# Comparing ionisation energy and electron affinity across films that contain aluminium

The table below gives the ionisation energy and electron affinity for 10 films that contain aluminium. All numbers come from vdW-DF-C09 calculations run in SIESTA 5.4.2. The atomic positions and cells were relaxed with PBE beforehand.

| crystal | crystal structure | film | ionisation energy (eV) | electron affinity (eV) |
|---|---|---|---|---|
| Al2AsP(11-20) | P3m1 | 7.9 Å | 5.6 | 3.775 |
| AlAs(110) | zinc blende | 10.1 Å | 5.3 | 4.459 |
| AlWN2(11-20) | P3m1 | 6.0 Å | 3.9 | 3.577 |
| Al2Ga3As5(11-20) | R3m | 8.1 Å | 5.1 | 3.967 |
| Sc3Al2N5(100) | C2/m | 13.9 Å | 4.5 | 3.625 |
| AlInSbAs(11-20) | P3m1 | 19.7 Å | 4.8 | 4.365 |
| Al3AsP2(100) | I-4m2 | 7.9 Å | 5.5 | 4.276 |
| AlGa2As3(100) | Imm2 | 10.2 Å | 5.0 | 4.163 |
| AlFeF5(100) | Immm | 7.2 Å | 4.7 | 4.677 |
| Al2Ga3Sb5(11-20) | R3m | 6.6 Å | 4.7 | 4.567 |

Al2AsP(11-20) has an ionisation energy of 5.6 eV. This is the highest ionisation energy in the table. AlWN2(11-20) has the lowest ionisation energy, at 3.9 eV. I could not find a clear trend between the ionisation energy and the electron affinity in this table. A mean ionisation energy of 5.2 eV is found for the 6 crystals that contain arsenic. The remaining crystals give a mean of 4.5 eV.